## Overview of the calculated work function and mean nearest-neighbour distance of films that contain platinum

The table collects the calculated work function and mean nearest-neighbour distance of 11 films that contain platinum, obtained with PBEsol as implemented in VASP.

| crystal | crystal structure | film | work function (eV) | mean nearest-neighbour distance (Å) |
|---|---|---|---|---|
| NiPtSiGe(110) | Pmc2_1 | 9.1 Å | 4.8 | 2.33 |
| Pt4Si2GeSn(100) | – | 7 Å, Sn at the surface | 4.7 | 2.43 |
| Co2Pt(001) | – | 10 Å, Pt at the surface | 5.5 | 2.44 |
| Al2NiPt(100) | Pmn2_1 | 6.2 Å | 4.8 | 2.45 |
| PtIrGe2(100) | Pmn2_1 | 3.7 Å | 4.8 | 2.46 |
| MgZnAl2Pt4(001) | – | 10 Å, Zn at the surface | 4.9 | 2.55 |
| SrPdPtAs2(110) | P4/nmm | 4.4 Å | 3.8 | 2.59 |
| FePt3(111) | Cu3Au type | 6.7 Å | 5.5 | 2.68 |
| PtSn4(001) | Ccce | 12.8 Å | 4.3 | 2.70 |
| AgPt(11-20) | R-3m | 9.7 Å | 4.7 | 2.71 |
| AuPd3Pt2(101) | – | 14 Å, Au at the surface | 5.4 | 2.74 |

The mean nearest-neighbour distance and the work function do not appear to be related in any systematic way here.